### Results for crystals that contain ruthenium: densities of states near the Fermi level

The table below lists the densities of states near the Fermi level of 6 crystals that contain ruthenium, calculated with HSE06 in the unnamed plane-wave code. We did not relax the structures again. They had been relaxed earlier with r2SCAN. Unlike the other columns, the mean atomic mass followed directly from the formula.

```
crystal     structure  mean atomic mass (u)  DOS within 0.2 eV of the Fermi level (states/eV per atom)
RuO2           rutile                  44.4                                                      0.192
RuB2             Pmmn                  40.9                                                      0.124
TaRu3        P6_3/mmc                 121.0                                                      0.784
Al4CoNiRu2     I4/mmm                  53.5                                                      0.290
Ta3Ru           Fm-3m                 161.0                                                      0.520
Al3RhRu2       P4/mmm                  64.3                                                      0.363
```

The highest density of states near the Fermi level in the table was found for TaRu3, at 0.784 states/eV per atom. The lowest density of states near the Fermi level was that of RuB2, at 0.124 states/eV per atom. Crystals with a higher density of states near the Fermi level mostly had a higher mean atomic mass as well, though not in every case. TaRu3 and Ta3Ru went against the tendency. The density of states near the Fermi level was higher for TaRu3 (0.784 states/eV per atom) than for Ta3Ru (0.520 states/eV per atom), while the mean atomic mass of TaRu3 (121.0 u) was lower than that of Ta3Ru (161.0 u).